## Crystals that contain hydrogen: minimum optical phonon frequency, formation energy, maximum zone-centre phonon frequency without LO shift and mean nearest-neighbour distance

For 12 crystals that contain hydrogen, minimum optical phonon frequency, formation energy, maximum zone-centre phonon frequency without LO shift and mean nearest-neighbour distance were computed at the PET-MAD-S 1.6 level with UPET, as listed below.

\begin{tabular}{lrrrrr}
\hline
crystal & structure & min. optical phonon at Γ (cm⁻¹) & formation energy (eV/atom) & max. phonon at Γ, no LO shift (cm⁻¹) & mean nearest-neighbour distance (Å) \\
\hline
AlTl4AgH8 & Cmmm & -382 & 0.3592 & 1662.78 & 2.01 \\
ScNbH2 & Pmmm & 190 & -0.3560 & 1485.03 & 1.95 \\
Ag2HN & R3m & -320 & 0.6433 & 3236.66 & 1.66 \\
BaHF & half-Heusler & 187 & -2.4253 & 760.05 & 2.69 \\
ScZrH4 & R-3m & 185 & -0.6877 & 1335.98 & 2.07 \\
ScZn2Te3H & P-6m2 & 50 & -0.5510 & 804.65 & 2.67 \\
HgHF & half-Heusler & -377 & -0.2560 & 234.24 & 2.35 \\
BaAlAgH6 & F-43m & 83 & -0.1979 & 1469.37 & 1.92 \\
ZrTiH2 & Pm & 107 & -0.4052 & 1538.26 & 1.92 \\
LiAgB2H8 & P3m1 & -411 & -0.0627 & 2602.20 & 1.34 \\
InBH4S & F-43m & 130 & 0.1507 & 2359.61 & 1.65 \\
Ba2PdH6 & Cmce & 57 & -0.5552 & 1787.73 & 2.08 \\
\hline
\end{tabular}

Where the maximum zone-centre phonon frequency without LO shift is higher, the mean nearest-neighbour distance is usually smaller. Counterexample: Ba2PdH6, maximum zone-centre phonon frequency without LO shift 1787.73 cm⁻¹, mean nearest-neighbour distance 2.08 Å, against BaAlAgH6, maximum zone-centre phonon frequency without LO shift 1469.37 cm⁻¹, mean nearest-neighbour distance 1.92 Å. The maximum zone-centre phonon frequency without LO shift is higher for Ba2PdH6, the mean nearest-neighbour distance larger.

A negative frequency in this table is an imaginary frequency. It shows that the crystal is not stable in the structure used here.